Here are calculated values for 11 point defects in crystals that contain magnesium, covering maximum shift of a host atom, density of states near the Fermi level and defect formation energy, obtained with r2SCAN using VASP.

| crystal | crystal structure | defect | max. shift of a host atom (Å) | DOS within 0.4 eV of the Fermi level (states/eV per atom) | defect formation energy (eV) |
|---|---|---|---|---|---|
| Mg3Sb2P4 | P-43m | Sb vacancy (site 1 of 2), cell of 35 atoms | 0.16 | 0.200 | -1.2 |
| Mg4Pd3 | R-3 | Mg vacancy (next to 2 Mg and 6 Pd), cell of 27 atoms | 2.46 | 0.376 | -0.9 |
| MgAl2 | I4/mmm | Al-on-Mg antisite, cell of 27 atoms | 0.04 | 0.379 | -0.1 |
| MgZrInC | P-6m2 | In-on-Mg antisite, cell of 32 atoms | 0.07 | 0.237 | 0.9 |
| YMg | P-6m2 | Y vacancy (next to 3 Mg and 9 Y), cell of 23 atoms | 1.04 | 0.950 | 0.9 |
| MgCuSb | half-Heusler | Mg vacancy, cell of 23 atoms | 0.06 | 0.206 | 1.0 |
| Mg14AgSb | P-6m2 | Mg interstitial, cell of 33 atoms | 2.18 | 0.348 | 1.4 |
| MgHf | R-3m | Hf vacancy, cell of 31 atoms | 0.06 | 0.757 | 2.1 |
| LaMg2 | cubic Laves | Mg interstitial, cell of 25 atoms | 1.27 | 0.812 | 2.1 |
| MgIr2Si | Heusler | Si-on-Ir antisite, cell of 32 atoms | 0.04 | 0.254 | 3.0 |
| MgSnS2 | Pmmm | S vacancy (next to 6 Mg), cell of 23 atoms | 1.15 | 0.069 | 4.2 |

The defect formation energy spans from -1.2 eV for the Sb vacancy in Mg3Sb2P4 up to 4.2 eV for the S vacancy in MgSnS2. Comparing the defect formation energy with the maximum shift of a host atom row by row, no consistent pattern shows up. For all of these, the defects are neutral and the energies are referenced to atoms exchanged with the pure elements.